For 12 crystals that contain gallium, the table gives the formation energy, mean nearest-neighbour distance and density. These are calculated values, obtained with MACE-MPA-0 in MACE 0.3.16. Unlike the other columns, the mean atomic mass is taken from the formula rather than calculated.

```
crystal         structure  formation energy (eV/atom)  mean atomic mass (u)  mean nearest-neighbour distance (Å)  density (g/cm³)
AlGaIn2P4            Pmm2                     -0.3650                  56.3                                 2.45              4.0
AlGaAsP            Pmc2_1                     -0.4682                  50.7                                 2.41              3.8
Sc3Al3Ga2B4N12         P3                     -0.9413                  23.6                                 1.73              4.0
GaAlN2              P-4m2                     -0.9889                  31.2                                 1.92              4.6
ZnAlGaS4              I-4                     -0.8854                  41.5                                 2.30              3.2
Ga5AsP2N2           I-4m2                     -0.2272                  51.3                                 2.19              4.9
GaAl3As4              R3m                     -0.4540                  56.3                                 2.48              4.0
LuScAlGaO6             Cm                     -3.0784                  41.3                                 1.93              6.0
Ga2InP3                R3                     -0.3359                  57.9                                 2.42              4.2
MgGaIn2             I-4m2                     -0.0395                  80.9                                 3.18              5.8
Ga3Au                Amm2                     -0.0701                 101.5                                 2.73              8.9
Ga5As3P2             Imm2                     -0.3870                  63.5                                 2.41              4.7
```

Of all the crystals listed, MgGaIn2 has the largest mean nearest-neighbour distance (3.18 Å) and Sc3Al3Ga2B4N12 the smallest (1.73 Å). Crystals with a larger mean nearest-neighbour distance mostly have a higher mean atomic mass as well, though the trend is not strict. One exception is AlGaIn2P4, with a mean nearest-neighbour distance of 2.45 Å and a mean atomic mass of 56.3 u, compared with Ga5As3P2, with a mean nearest-neighbour distance of 2.41 Å and a mean atomic mass of 63.5 u. Its mean nearest-neighbour distance is larger, but its mean atomic mass is lower. Calculations of this kind do not show whether all of these crystals can be made. Some of them exist only on paper.